# Screening results: outward shift of the neighbours and maximum shift of a host atom for point defects in crystals that contain arsenic

We ran PBEsol calculations in VASP for 14 point defects in crystals that contain arsenic. The table gives the resulting outward shift of the neighbours and maximum shift of a host atom for each of them.

```
crystal       crystal structure                                                                      defect  mean outward shift of neighbours (Å)  max. shift of a host atom (Å)
AlGaInSb2As                  Pm                           Sb-on-Ga antisite (site 1 of 2), cell of 24 atoms                                  0.23                          0.403
InAs                zinc blende                                         In-on-As antisite, cell of 32 atoms                                  0.11                          0.113
ZnSiAs2              I2_12_12_1  Zn-on-Si antisite, −1% biaxial strain in the (100) plane, cell of 32 atoms                                  0.05                          0.102
TaNbAsP                      Cm                  As-on-Nb antisite (next to 2 As and 4 P), cell of 36 atoms                                  0.03                          0.149
Al2GaAsP2                  Imm2                                         Ga-on-As antisite, cell of 30 atoms                                  0.02                          0.126
LaAsTe                     Pnma                                                As vacancy, cell of 23 atoms                                  0.02                          0.115
AlIn2SbAs2                 P3m1                                         Al-on-Sb antisite, cell of 24 atoms                                 -0.11                          0.166
As                         R-3m                                                As vacancy, cell of 31 atoms                                 -0.12                          0.121
Ga3SbAsP                   Imm2                                                As vacancy, cell of 29 atoms                                 -0.24                          0.631
Ga8As7N                      R3                                  Ga vacancy (site 3 of 4), cell of 31 atoms                                 -0.28                          0.913
Al3In2As5                   R3m                                  As vacancy (site 4 of 5), cell of 29 atoms                                 -0.31                          0.492
Al2Ga2InAs5                 R3m                        As vacancy (next to 1 Ga and 3 In), cell of 29 atoms                                 -0.33                          0.515
AlGa2Sb2As                 P3m1                                                Al vacancy, cell of 23 atoms                                 -0.36                          0.377
Sr4Au4Bi2AsP               Imm2                                                Bi vacancy, cell of 23 atoms                                 -0.99                          1.007
```

Crystals with a larger maximum shift of a host atom mostly have a smaller outward shift of the neighbours, though the trend is not strict. Compare the Sb-on-Ga antisite in AlGaInSb2As with the As vacancy in As: the maximum shift of a host atom is larger for the Sb-on-Ga antisite in AlGaInSb2As (0.403 Å against 0.121 Å), while the outward shift of the neighbours is larger (0.23 Å against -0.12 Å). Among these crystals, the Bi vacancy in Sr4Au4Bi2AsP has the largest maximum shift of a host atom, at 1.007 Å, while the Zn-on-Si antisite in ZnSiAs2 has the smallest maximum shift of a host atom, at 0.102 Å.